## Summary of volume per atom, Fermi velocity and lattice parameter c in crystals of the WC type

Below are 12 crystals of the WC type with their volume per atom, Fermi velocity and lattice parameter c, all computed at the r2SCAN level using the unnamed code.

```
crystal  volume per atom (Å³)  mean Fermi velocity (×10⁵ m/s)   c (Å)
LiPt                   13.628                            9.27  4.2009
RuMo                   14.522                            5.30  4.4279
MgZn                   17.948                           11.26  4.4783
TaC                    11.495                            3.81  2.8606
InAg                   20.608                           12.17  4.5887
CoPt                   13.365                            4.17  4.2435
TiCu                   14.138                            2.90  4.5170
AlAg                   16.398                           10.76  4.4242
AlP                    16.628                           12.33  3.0269
ZrCu                   17.868                            3.55  4.3499
GaAg                   16.987                           12.17  4.3986
ZrHf                   22.929                            3.71  5.1039
```

In this set, the volume per atom is largest for ZrHf (22.929 Å³) and smallest for TaC (11.495 Å³). Looking across the table, lattice parameter c and volume per atom mostly move together, a larger lattice parameter c usually meaning a larger volume per atom. Compare TiCu and ZrCu: TiCu has the larger lattice parameter c, 4.5170 Å against 4.3499 Å, yet its volume per atom of 14.138 Å³ is smaller than the 17.868 Å³ found for ZrCu. With almost equal lattice parameters c, 4.5887 Å for InAg and 4.5170 Å for TiCu, the two still differ clearly in volume per atom: 20.608 Å³ against 14.138 Å³.